## Calculated volume per atom, formation energy and density of crystals that contain germanium

This table holds calculated volume per atom, formation energy and density for 12 crystals that contain germanium. The method was SevenNet-0, and the program was SevenNet. Mean atomic mass is a property of the formula, not an output of the calculations.

| crystal | structure | mean atomic mass (u) | volume per atom (Å³) | formation energy (eV/atom) | density (g/cm³) |
|---|---|---|---|---|---|
| GeSn3 | I-42d | 107.19 | 26.46 | 0.077 | 6.73 |
| SiGe8Sn | Cm | 72.78 | 24.46 | 0.014 | 4.94 |
| Si5Ge | P3m1 | 35.51 | 20.89 | -0.004 | 2.82 |
| Si7Ge | P-43m | 33.65 | 20.75 | -0.005 | 2.69 |
| WSiGe | Cm | 94.85 | 14.57 | -0.206 | 10.81 |
| Mn2SiGe | P2_1 | 52.65 | 12.39 | -0.304 | 7.05 |
| PdPt3SiGe3 | Pm | 117.20 | 16.45 | -0.526 | 11.83 |
| SiGeN2O | P2_1 | 28.95 | 13.21 | -1.139 | 3.64 |
| SiGe2SnO8 | Pmmm | 35.00 | 10.07 | -1.826 | 5.77 |
| ZrGe3O8 | Pmmm | 36.43 | 10.70 | -2.002 | 5.65 |
| Mg2GeSnO6 | R3 | 33.59 | 10.90 | -2.130 | 5.12 |
| SiGeO4 | P-3m1 | 27.45 | 19.12 | -2.156 | 2.38 |

A larger volume per atom usually goes with a higher formation energy in this table. SiGeO4 goes against this. Its volume per atom is larger than that of Mn2SiGe (19.12 Å³ against 12.39 Å³). Yet its formation energy is lower (-2.156 eV/atom against -0.304 eV/atom).